Using VASP 6.6.1 and r2SCAN, we determined the net spin moments per atom of 8 crystals that contain titanium. The table summarizes these results. Structural relaxation had been performed beforehand with PBE+U. The column for mean atomic mass followed from the composition alone and did not depend on the calculations.

\begin{tabular}{lrrr}
\hline
crystal & structure & net moment per atom (μB) & mean atomic mass (u) \\
\hline
Li2Ti3CoO8 & R-3m & 0.00 & 25 \\
NaTi2FeO6 & P4mm & 0.00 & 27 \\
Ti3Mn2Pb5O15 & Pmm2 & 0.24 & 61 \\
Li4Ti5V3O16 & Cm & 0.25 & 24 \\
Na2TiCr2O7 & Fmmm & 0.33 & 26 \\
Ti4Cr2O11 & C2/m & 0.35 & 28 \\
LiTiMnF6 & P321 & 0.45 & 25 \\
Ca5TiMn4O15 & Pmm2 & 0.48 & 28 \\
\hline
\end{tabular}

We found no systematic connection between the net spin moment per atom and the mean atomic mass here. Grouping the crystals showed a mean net spin moment per atom of 0.39 μB for the 3 that contain manganese, against 0.19 μB for all others.